**Calculated maximum atomic spin moment and change in volume per atom of indium-doped crystals**

This table holds calculated values of the maximum atomic spin moment and change in volume per atom for 19 indium-doped crystals. All calculations used r2SCAN and were run in the unnamed plane-wave code.

| crystal | crystal structure | defect | max. spin moment of an atom (μB) | change in volume (%) |
|---|---|---|---|---|
| CrReO4 | P-43m | In-doped, cell of 48 atoms | 3.394 | 4.44 |
| MgCrF6 | R-3 | In-doped, cell of 32 atoms | 1.495 | 4.39 |
| CoSi | CsCl type | In-doped, cell of 32 atoms | 0.915 | 4.34 |
| MgSiO3 | Cmcm | In-doped, cell of 60 atoms | 0.049 | 3.57 |
| ZnCu2SiS4 | Pmn2_1 | In-doped, cell of 32 atoms | 0.248 | 2.72 |
| ZnAg2SiS4 | Pc | In-doped, cell of 32 atoms | 0.229 | 2.26 |
| SrCu2SiS4 | I-42m | In-doped, cell of 32 atoms | 0.066 | 2.16 |
| BaLa2PdO5 | P4/mbm | In-doped, cell of 36 atoms | 0.674 | 2.13 |
| GeO2 | P4_12_12 | In-doped, cell of 24 atoms | 0.441 | 1.87 |
| BaNi2As2O8 | R-3 | In-doped, cell of 52 atoms | 1.675 | 1.70 |
| LiTaO3 | R3c | In-doped, cell of 40 atoms | 0.506 | 1.65 |
| MgTe | R3m | In-doped, cell of 42 atoms | 0.251 | 1.10 |
| Sr2SnO4 | Cmce | In-doped, cell of 28 atoms | 0.224 | 1.09 |
| V2Mn2O7 | C2/m | In-doped, cell of 33 atoms | 3.966 | 1.00 |
| HfTiPb2O6 | P4mm | In-doped, cell of 30 atoms | 0.170 | −0.13 |
| ScTaPb2O6 | Amm2 | In-doped, cell of 30 atoms | 0.145 | −0.14 |
| NiSnF6 | R-3 | In-doped, cell of 32 atoms | 1.941 | −0.23 |
| Pb6Te2Se3S | P3m1 | In-doped, cell of 36 atoms | 0.221 | −0.78 |
| CaRuPb2O6 | R-3 | In-doped, cell of 30 atoms | 1.543 | −1.25 |

In this table, the maximum atomic spin moment and the change in volume per atom show no clear relation. At the top of the range in maximum atomic spin moment sits In-doped V2Mn2O7 with 3.966 μB, and at the bottom In-doped MgSiO3 with 0.049 μB.